Values of distance to the site's neighbours and maximum gap near the Fermi level for 8 point defects in crystals that contain sulfur are given below. They were computed with CP2K using PBE+D4.

| crystal | crystal structure | defect | mean distance to neighbours (Å) | max. gap near the Fermi level (eV) |
|---|---|---|---|---|
| As2S3 | – | Se-doped, sheet, cell of 20 atoms | 2.4429 | 2.018 |
| Cd4SeS3 | P3m1 | 6.25% In | 2.5640 | 0.508 |
| Sr4Se3S | R-3m | P-doped, cell of 32 atoms | 3.0866 | 2.014 |
| Cd4TeSe2S | Pmm2 | 25% P | 2.5071 | 0.431 |
| SbSBr | Pnma | Se-doped, cell of 24 atoms | 2.7387 | 1.523 |
| Zn3Cd2SeS4 | R3m | Br-doped, cell of 30 atoms | 2.6943 | 0.500 |
| Cd4TeS3 | P-43m | P-doped, cell of 32 atoms | 2.5160 | 0.532 |
| LiGaS2 | R3m | 12.5% Br | 2.6795 | 0.483 |

No clear dependence of distance to the site's neighbours on maximum gap near the Fermi level is apparent in these data. Se-doped As2S3 and P-doped Sr4Se3S have nearly the same maximum gap near the Fermi level (2.018 eV and 2.014 eV) but clearly different distance to the site's neighbours (2.4429 Å and 3.0866 Å). The largest value of distance to the site's neighbours belongs to P-doped Sr4Se3S (3.0866 Å), the smallest to Se-doped As2S3 (2.4429 Å).